## Calculated values of minimum direct gap, mean nearest-neighbour distance and maximum zone-centre phonon frequency without LO shift for crystals that contain tin

Calculations with r2SCAN+D3(BJ), carried out in the unnamed plane-wave code, gave the minimum direct gap, mean nearest-neighbour distance and maximum zone-centre phonon frequency without LO shift of 13 crystals that contain tin shown in the table. Unlike the other columns, the mean atomic mass was derived from the chemical formula rather than from the calculations.

| crystal | structure | minimum direct gap (eV) | mean nearest-neighbour distance (Å) | max. phonon at Γ, no LO shift (cm⁻¹) | mean atomic mass (u) |
|---|---|---|---|---|---|
| SnH9C3I | P2_1/m | 4.5 | 1.2845 | 3158 | 21 |
| ZnSn3O4 | I4mm | 2.2 | 2.0747 | 589 | 61 |
| SnS2 | P6_3mc | 1.9 | 2.5689 | 363 | 61 |
| Zn2GeSnN4 | Pc | 1.3 | 1.9234 | 740 | 47 |
| SiGeSnN4 | P2_1/m | 2.3 | 1.7975 | 993 | 39 |
| BaNaAgSnSe4 | C2 | 1.6 | 2.7007 | 239 | 88 |
| SnS2 | P6_3/mmc | 0.6 | 2.6098 | 373 | 61 |
| Ba2SnO4 | I4/mmm | 3.9 | 2.2279 | 619 | 65 |
| SnO2 | P4_2/mnm | 1.8 | 2.0528 | 772 | 50 |
| ZrSnS4 | P2/m | 1.0 | 2.5537 | 338 | 56 |
| SnO2 | Pbcn | 2.2 | 2.0299 | 752 | 50 |
| SnS2 | Ibam | 2.5 | 2.4174 | 402 | 61 |
| MoSiSn | P3_212 | 0.5 | 2.7153 | 342 | 81 |

When the crystals were compared pairwise, the one with the higher maximum zone-centre phonon frequency without LO shift usually had the smaller mean nearest-neighbour distance. Compared with ZrSnS4, SnS2 (P6_3/mmc) had a higher maximum zone-centre phonon frequency without LO shift (373 cm⁻¹ against 338 cm⁻¹) but a larger mean nearest-neighbour distance (2.6098 Å against 2.5537 Å), contrary to the trend. Of the crystals in the table, SnH9C3I had the highest maximum zone-centre phonon frequency without LO shift (3158 cm⁻¹) and BaNaAgSnSe4 the lowest maximum zone-centre phonon frequency without LO shift (239 cm⁻¹).